What follows is a set of 7 crystals of space group R3m, with the density, bulk modulus and shear modulus of each worked out by calculation with PET-OMAD-S in UPET 0.3.1.

```
crystal	density (g/cm³)	bulk modulus (GPa)	shear modulus (GPa)
Li3Zr2Ir3B	10.6	142.8	48.01
Li4Au2SnPb	9.0	57.6	18.52
NbAu3SeS3	6.9	40.2	22.22
MgZn4Hg3S8	5.5	65.2	22.91
Ga5As2PN2	5.3	91.2	40.15
Be3CdSe3S	4.5	72.2	34.62
Al2Ga5As4P3	4.4	70.9	39.67
```

Li3Zr2Ir3B has the highest bulk modulus in the table, 142.8 GPa, and NbAu3SeS3 the lowest bulk modulus, 40.2 GPa. Where the bulk modulus is higher, the shear modulus is usually higher as well.

The comparison of Li4Au2SnPb with NbAu3SeS3 goes against the trend. With 57.6 GPa to 40.2 GPa, Li4Au2SnPb has the higher bulk modulus, but with 18.52 GPa to 22.22 GPa, its shear modulus is the lower of the two. If the table is split in two, the 3 crystals that contain sulfur average 59.2 GPa in bulk modulus, while the remaining ones average 90.6 GPa.